Data for crystals with the cubic perovskite structure that contain hydrogen: density and mean nearest-neighbour distance

This table contains calculated density and mean nearest-neighbour distance for 13 crystals with the cubic perovskite structure that contain hydrogen. Method: PBEsol. Code: VASP.

<table>
<tr><th>crystal</th><th>density (g/cm³)</th><th>mean nearest-neighbour distance (Å)</th></tr>
<tr><td>KMgH3</td><td>1.76</td><td>2.152</td></tr>
<tr><td>NaMnH3</td><td>2.67</td><td>2.000</td></tr>
<tr><td>KCrH3</td><td>2.75</td><td>2.082</td></tr>
<tr><td>RbMgH3</td><td>2.79</td><td>2.202</td></tr>
<tr><td>KSnH3</td><td>3.37</td><td>2.325</td></tr>
<tr><td>KCuH3</td><td>3.55</td><td>1.986</td></tr>
<tr><td>RbMnH3</td><td>3.77</td><td>2.157</td></tr>
<tr><td>MgNiH3</td><td>3.94</td><td>1.793</td></tr>
<tr><td>CsMnH3</td><td>4.56</td><td>2.226</td></tr>
<tr><td>SrInH3</td><td>4.64</td><td>2.268</td></tr>
<tr><td>BaInH3</td><td>5.57</td><td>2.294</td></tr>
<tr><td>BaCuH3</td><td>5.92</td><td>2.087</td></tr>
<tr><td>NaHgH3</td><td>6.17</td><td>2.131</td></tr>
</table>

The mean nearest-neighbour distance does not follow the density in any consistent way here. The mean nearest-neighbour distance ranges from 1.793 Å for MgNiH3 to 2.325 Å for KSnH3.